Values of minimum optical phonon frequency and electronic permittivity for a set of crystals that contain aluminium

For 8 crystals that contain aluminium, I calculated the minimum optical phonon frequency and electronic permittivity with PBE in VASP 6.6.1, and the results are in the table below.

```json
[
  {"crystal": "Sc2AlInO6 (R3)", "min. optical phonon at Γ (cm⁻¹)": 157.9, "electronic relative permittivity": 4.47},
  {"crystal": "ZnAl6SiN8 (Pm)", "min. optical phonon at Γ (cm⁻¹)": 165.3, "electronic relative permittivity": 4.73},
  {"crystal": "LaAlO3 (cubic perovskite)", "min. optical phonon at Γ (cm⁻¹)": 134.6, "electronic relative permittivity": 4.81},
  {"crystal": "Al2CdS4 (I-4)", "min. optical phonon at Γ (cm⁻¹)": 87.0, "electronic relative permittivity": 5.02},
  {"crystal": "YAl5N6 (R32)", "min. optical phonon at Γ (cm⁻¹)": -217.4, "electronic relative permittivity": 5.40},
  {"crystal": "MgAl2S4 (spinel)", "min. optical phonon at Γ (cm⁻¹)": 133.0, "electronic relative permittivity": 5.55},
  {"crystal": "AlAgS2 (I-42d)", "min. optical phonon at Γ (cm⁻¹)": 37.1, "electronic relative permittivity": 5.79},
  {"crystal": "ScAlGaN3 (P3m1)", "min. optical phonon at Γ (cm⁻¹)": 125.3, "electronic relative permittivity": 8.05}
]
```

Looking at electronic permittivity, ScAlGaN3 comes out highest at 8.05 and Sc2AlInO6 lowest at 4.47. On the whole, the minimum optical phonon frequency falls as the electronic permittivity rises in this table. ScAlGaN3 and YAl5N6 go the other way. The electronic permittivity is 8.05 for ScAlGaN3 and 5.40 for YAl5N6, so higher for ScAlGaN3, but the minimum optical phonon frequency of ScAlGaN3 is higher, 125.3 cm⁻¹ against -217.4 cm⁻¹. In the phonon table, a negative frequency stands for an imaginary one. This means the structure is not stable in this form.